Here we give the maximum atomic spin moments of 17 crystals that contain nitrogen. The values come from revPBE calculations in SIESTA. The crystal structures were relaxed beforehand with PBE. The mean atomic mass is not a calculated result. It follows from the formula.

| crystal | structure | mean atomic mass (u) | max. spin moment of an atom (μB) |
|---|---|---|---|
| Mn6Hg2CN | P4/mmm | 76 | 3.3 |
| HfVN2 | P-3m1 | 64 | 1.1 |
| Fe3RhN | Pm-3m | 57 | 2.7 |
| VCo3N | Pm-3m | 48 | 1.4 |
| VNi3N | Pm-3m | 48 | 2.1 |
| Fe3NiN | Pm-3m | 48 | 2.5 |
| Mn6Co2CN | P4/mmm | 47 | 2.6 |
| HfCr2AlN4 | P2/m | 46 | 2.5 |
| Mg2Mn6CN | P4/mmm | 40 | 2.1 |
| NbVCrN3 | P-6 | 40 | 1.6 |
| ZrCr3N4 | Cmmm | 38 | 2.7 |
| Sc2Co2N3Cl3 | P-6m2 | 36 | 2.2 |
| Sc2Fe2N3Cl3 | P-6m2 | 35 | 3.7 |
| MnN | I-4m2 | 34 | 1.8 |
| CrN | I4/mmm | 33 | 2.4 |
| TiCrCN | Cm | 31 | 1.9 |
| MnSiN2 | Pna2_1 | 28 | 4.1 |

No clear pattern connects the mean atomic mass with the maximum atomic spin moment in this table. Split the table in two. The 4 crystals that contain vanadium have a mean maximum atomic spin moment of 1.6 μB. The remaining ones average 2.7 μB.